Below are band gap, effective hole mass and formation energy for 12 crystals that contain magnesium. They come from calculations with PBE+D3(BJ), carried out in CP2K 2026.2.

| crystal | band gap (eV) | hole mass (mₑ) | formation energy (eV/atom) |
|---|---|---|---|
| CaMg2Cl6 (C2/m) | 5.1 | 1.304 | -2.13 |
| Mg2SnBr6 (C2/m) | 2.7 | 0.867 | -1.43 |
| MgGeO2 (P2_1/m) | 2.0 | 0.977 | -1.68 |
| MgZnSn2O6 (R3) | 1.7 | 2.152 | -1.72 |
| MgZn4Se4S (Imm2) | 1.5 | 0.304 | -0.81 |
| MgAg2GeS4 (I-4) | 1.2 | 0.610 | -0.60 |
| MgZn4O5 (R3m) | 0.9 | 0.547 | -1.67 |
| Lu4MgHgS8 (F-43m) | 0.8 | 0.422 | -1.86 |
| MgZn2Cd2Te5 (R3m) | 0.8 | 0.215 | -0.53 |
| MgZn3CdO5 (Cm) | 0.7 | 0.528 | -1.54 |
| MgGeAs2 (I-42d) | 0.6 | 0.124 | -0.21 |
| Mg3SbAs (C2/m) | 0.4 | 0.160 | -0.44 |

Of all entries, MgGeAs2 shows the highest formation energy (-0.21 eV/atom) and CaMg2Cl6 the lowest (-2.13 eV/atom). There is a tendency for the effective hole mass to go down as the formation energy goes up, with some exceptions. The tendency does not hold for Mg2SnBr6 and Lu4MgHgS8. Although Mg2SnBr6 has the higher formation energy, -1.43 eV/atom compared with -1.86 eV/atom, its effective hole mass of 0.867 mₑ is larger than the 0.422 mₑ of Lu4MgHgS8. MgAg2GeS4 likewise does not follow the pattern when set beside MgZn3CdO5. With -0.60 eV/atom against -1.54 eV/atom, its formation energy is higher, while its effective hole mass is larger: 0.610 mₑ for MgAg2GeS4 and 0.528 mₑ for MgZn3CdO5. Averaged over the 4 crystals that contain oxygen, the formation energy is -1.65 eV/atom. For the rest it is -1.00 eV/atom.